Calculations with PET-OMat-S in UPET gave the volume per atom, elastic constant C12 and density for 9 crystals of space group I4mm, which are tabulated below.

| crystal | volume per atom (Å³) | C12 (GPa) | density (g/cm³) |
|---|---|---|---|
| MoSiGe | 14.45 | 112.5 | 7.5 |
| Mn2Fe2Co | 11.26 | 122.0 | 8.3 |
| SrPtSn3 | 27.08 | 46.1 | 7.8 |
| BaNi2AsP | 19.47 | 22.9 | 6.2 |
| Ti2NbCN2 | 10.36 | 191.9 | 6.1 |
| Zr2NbCN2 | 12.04 | 192.4 | 7.2 |
| LuCo2GeSn | 17.31 | 85.5 | 9.3 |
| Fe2NiPt2 | 13.28 | 155.2 | 14.0 |
| NiCu2AuSn2 | 16.89 | 80.0 | 10.2 |

A larger volume per atom was, as a rule, accompanied by a lower elastic constant C12. The tendency did not hold for SrPtSn3 compared with BaNi2AsP: with a larger volume per atom (27.08 Å³ against 19.47 Å³), SrPtSn3 had a higher elastic constant C12, 46.1 GPa against 22.9 GPa. The 3 crystals that contain tin had a mean elastic constant C12 of 70.5 GPa, compared with 132.8 GPa for the others. The elastic constant C12 ranged from 22.9 GPa for BaNi2AsP to 192.4 GPa for Zr2NbCN2.